# Results for crystals of four elements: net spin moments per atom

For 9 crystals of four elements, net spin moments per atom were calculated with LDA (VWN) in FLEUR MaX-R8.1. The table sums up what came out. Before these calculations, the structures were relaxed with a different method, PBEsol. Unlike the other columns, mean atomic mass follows from the chemical formula alone.

| crystal | net moment per atom (μB) | mean atomic mass (u) |
|---|---|---|
| MnCoAs2P2 (P2/m) | 0.120 | 54.28 |
| FeCoNiCu (Pmm2) | 1.142 | 59.25 |
| Fe5Co3NiPt (Amm2) | 1.717 | 70.98 |
| CdCu2SnO4 (P-3m1) | 0.000 | 52.78 |
| MnFeNiPd (Pmmm) | 1.643 | 68.97 |
| SrEuMg4Sb4 (P2/m) | 0.700 | 82.38 |
| LaFeSb2O6 (R3) | 0.500 | 53.43 |
| MgCr4CdSe8 (F-43m) | 0.857 | 69.75 |
| MnFeCoNi (Pmmm) | 0.000 | 57.10 |

Sorting by mean atomic mass mostly sorts by net spin moment per atom as well: crystals with a higher mean atomic mass generally show a larger net spin moment per atom. The trend breaks for SrEuMg4Sb4 and MnFeNiPd. With 82.38 u against 68.97 u, the mean atomic mass of SrEuMg4Sb4 is higher, while its net spin moment per atom of 0.700 μB is smaller than the 1.643 μB of MnFeNiPd. Although MnFeNiPd and MgCr4CdSe8 nearly match in mean atomic mass, at 68.97 u and 69.75 u, they are well apart in net spin moment per atom, at 1.643 μB and 0.857 μB. The 4 crystals that contain nickel have a mean net spin moment per atom of 1.125 μB, against 0.435 μB for the rest.